# Calculated shear modulus and longitudinal speed of sound of crystals that contain cadmium

The shear modulus and longitudinal speed of sound of 8 crystals that contain cadmium were computed at the revPBE level with SIESTA. The table below gives the results.

```json
[
  {"crystal": "CdPd", "structure": "WC type", "shear modulus (GPa)": 23.78, "longitudinal speed of sound (km/s)": 3.502},
  {"crystal": "MgCdSeS", "structure": "Pmm2", "shear modulus (GPa)": 16.57, "longitudinal speed of sound (km/s)": 4.243},
  {"crystal": "CdAg", "structure": "WC type", "shear modulus (GPa)": 22.89, "longitudinal speed of sound (km/s)": 3.314},
  {"crystal": "CdAu", "structure": "WC type", "shear modulus (GPa)": 21.19, "longitudinal speed of sound (km/s)": 2.966},
  {"crystal": "CdHgSeS", "structure": "Pmm2", "shear modulus (GPa)": 13.58, "longitudinal speed of sound (km/s)": 3.240},
  {"crystal": "CaCdSeS", "structure": "Pmm2", "shear modulus (GPa)": 8.16, "longitudinal speed of sound (km/s)": 3.759},
  {"crystal": "CdPbSe2", "structure": "R-3m", "shear modulus (GPa)": 21.40, "longitudinal speed of sound (km/s)": 3.285},
  {"crystal": "CdPbTe2", "structure": "R-3m", "shear modulus (GPa)": 17.67, "longitudinal speed of sound (km/s)": 2.950}
]
```

The highest shear modulus in the table belonged to CdPd (23.78 GPa), the lowest to CaCdSeS (8.16 GPa). No clear relation between the shear modulus and the longitudinal speed of sound appeared in this table. For the 3 entries that contain sulfur, the mean shear modulus came to 12.77 GPa. For the others it came to 21.39 GPa.